# Computed values of band gap, effective electron mass and effective hole mass for crystals of space group I2_12_12_1

This table presents the band gap, effective electron mass and effective hole mass of 6 crystals of space group I2_12_12_1. The values were computed with PBEsol using CP2K. The underlying structures are those obtained from an earlier relaxation with r2SCAN. The mean atomic mass given in the table is derived from the composition rather than from the calculations.

```
crystal  band gap (eV)  electron mass (mₑ)  mean atomic mass (u)  hole mass (mₑ)
AlBAs2           0.820                0.33                 46.91           0.283
AlAuSeS          0.717                0.17                 83.75           0.829
LaTiNO2          1.229                1.14                 46.56           0.858
AlAgSeS          1.415                0.17                 61.47           0.980
LaZrNO2          2.119                0.58                 55.23           1.162
LaHfNO2          2.341                0.56                 72.68           1.174
```

As a rule, those crystals whose mean atomic mass is higher have an effective electron mass that is smaller. Not every crystal fits. LaZrNO2 has a higher mean atomic mass than AlBAs2 (55.23 u against 46.91 u), but a larger effective electron mass (0.58 mₑ against 0.33 mₑ). Along the series LaTiNO2 1.14 mₑ, LaZrNO2 0.58 mₑ, LaHfNO2 0.56 mₑ, which differ only in one element from the same group, the effective electron mass becomes smaller at each step. Such calculations leave open whether every crystal listed can be made. Some exist only on paper.